# Formation energy and mean nearest-neighbour distance of crystals of three elements

We collect here the formation energy and mean nearest-neighbour distance of 9 crystals of three elements. Each value was computed with PBE using SIESTA.

| crystal | structure | formation energy (eV/atom) | mean nearest-neighbour distance (Å) |
|---|---|---|---|
| Sc2GeTe4 | I-4m2 | -0.82 | 2.9224 |
| Li2CuGe | F-43m | -0.31 | 2.6028 |
| Al3RhRu2 | P-3m1 | -0.80 | 2.6018 |
| CaZn9Co2 | P6/mmm | -0.05 | 2.5247 |
| Ti3NbN4 | Cmmm | -1.77 | 2.1330 |
| Na3ZrF8 | Cmcm | -3.16 | 2.0913 |
| AlIn2N3 | P3m1 | -0.42 | 2.0482 |
| LiFeF4 | Cmmm | -2.57 | 1.9629 |
| CoAgB2 | Amm2 | 0.30 | 1.9356 |

Within this table, the mean nearest-neighbour distance and the formation energy show no evident correlation. LiFeF4 and CoAgB2 have nearly the same mean nearest-neighbour distance, 1.9629 Å and 1.9356 Å. Their formation energies differ clearly, at -2.57 eV/atom and 0.30 eV/atom. The mean nearest-neighbour distance ranges from 1.9356 Å for CoAgB2 to 2.9224 Å for Sc2GeTe4.